Listed here are 14 crystals of space group Pm together with their density and maximum zone-centre phonon frequency without LO shift, which were obtained from PET-OMat-S+D3(BJ) calculations in UPET.

| crystal | density (g/cm³) | max. phonon at Γ, no LO shift (cm⁻¹) |
|---|---|---|
| HfSi5N8 | 4.5 | 1097.5 |
| Al2InBP4 | 3.3 | 650.2 |
| Mg3HgSeS3 | 3.9 | 355.1 |
| GaIn5P6 | 4.7 | 347.7 |
| Mg4Te2SeS | 3.4 | 341.5 |
| ZrSnSe2S2 | 5.0 | 313.4 |
| Mg3HgSe4 | 4.6 | 305.4 |
| Zn4Te2SeS | 5.3 | 292.6 |
| In4TeSe2S | 5.3 | 268.7 |
| Cd4TeSe2S | 5.5 | 263.2 |
| ScSb3Te5Se | 6.2 | 225.2 |
| GaSb3Te4Se2 | 6.5 | 182.4 |
| BiSb3Te4Se2 | 6.7 | 167.0 |
| BiSb3Te6 | 6.9 | 158.8 |

- At the upper end of the range of density lies BiSb3Te6 with 6.9 g/cm³, and at the lower end Al2InBP4 with 3.3 g/cm³.
- Moving to entries with a higher density, one usually finds that the maximum zone-centre phonon frequency without LO shift is lower.
- Compared with Mg4Te2SeS, HfSi5N8 has a higher density (4.5 g/cm³ vs. 3.4 g/cm³) and still a higher maximum zone-centre phonon frequency without LO shift (1097.5 cm⁻¹ vs. 341.5 cm⁻¹), contrary to the trend.
- A mean density of 6.6 g/cm³ is found for the 4 entries that contain antimony, while the remaining entries give 4.5 g/cm³.